Results for crystals of four elements: mean nearest-neighbour distances

Scope: 9 crystals of four elements. Quantities: mean nearest-neighbour distances. Method: r2SCAN+D3(BJ), run in VASP. The mean atomic mass is given for reference. It comes from the formula, not from the calculations.

| crystal | structure | mean atomic mass (u) | mean nearest-neighbour distance (Å) |
|---|---|---|---|
| Hf2Mo2Te5S3 | Pm | 106.9 | 2.60 |
| Mo2TeSe2S | Pm | 84.9 | 2.52 |
| AlGa4SbAs4 | I-4m2 | 72.7 | 2.47 |
| Cs2CdCl2F2 | P4/mmm | 69.6 | 2.63 |
| ZnAu2SiH8 | P3m1 | 41.3 | 1.62 |
| Al2B2PN3 | Fmm2 | 18.6 | 1.74 |
| Sb4Te4SeS | P2/m | 110.8 | 2.95 |
| Mo2TeSe2S | P2_1/m | 84.9 | 2.49 |
| NbWMo2S8 | Pmm2 | 60.4 | 2.41 |

Most crystals with a larger mean nearest-neighbour distance also show a higher mean atomic mass. The tendency does not hold for Cs2CdCl2F2 and Mo2TeSe2S (P2_1/m). Although Cs2CdCl2F2 has the larger mean nearest-neighbour distance, 2.63 Å against 2.49 Å, its mean atomic mass of 69.6 u is lower than the 84.9 u of Mo2TeSe2S (P2_1/m). The mean nearest-neighbour distance is largest for Sb4Te4SeS, at 2.95 Å, and smallest for ZnAu2SiH8, at 1.62 Å.

Some of these crystals exist only on paper, and calculations of this kind do not show which ones can be made.